**The Young's modulus and Poisson's ratio of crystals of space group P4/mmm, as calculated**

Listed below are 17 crystals of space group P4/mmm with their Young's modulus and Poisson's ratio. All values were calculated with PBEsol in the unnamed plane-wave code.

| crystal | Young's modulus (GPa) | Poisson's ratio |
|---|---|---|
| Ba2ScSbO6 | 231.75 | 0.23 |
| SrZrAl2O6 | 345.89 | 0.22 |
| SrTi2PbO6 | 271.84 | 0.26 |
| TiRu2Ge | 255.18 | 0.32 |
| Al5RhMo2 | 176.81 | 0.32 |
| Pt2WMo | 412.15 | 0.28 |
| ZrNbMo2N4 | 242.66 | 0.37 |
| Al5Co4Ru | 309.29 | 0.24 |
| Ba2ZrGeO6 | 261.50 | 0.23 |
| SrIn2Ag | 52.16 | 0.31 |
| Ta2Al5Rh | 201.57 | 0.28 |
| HfTi3C4 | 451.65 | 0.21 |
| Ti3AlRu2 | 208.74 | 0.30 |
| NbVC2 | 529.48 | 0.22 |
| NaLaPb2O6 | 127.66 | 0.32 |
| HfTiC2 | 447.32 | 0.20 |
| Ca2TiFeO6 | 262.86 | 0.26 |

A tendency can be seen for the Young's modulus to be lower where the Poisson's ratio is higher. An exception is seen with Pt2WMo and Ba2ScSbO6: Pt2WMo has the higher Poisson's ratio (0.28 against 0.23), yet its Young's modulus (412.15 GPa) is higher than that of Ba2ScSbO6 (231.75 GPa). Averaged over the 3 crystals that contain carbon, the Poisson's ratio comes to 0.21. The other crystals give a mean of 0.28.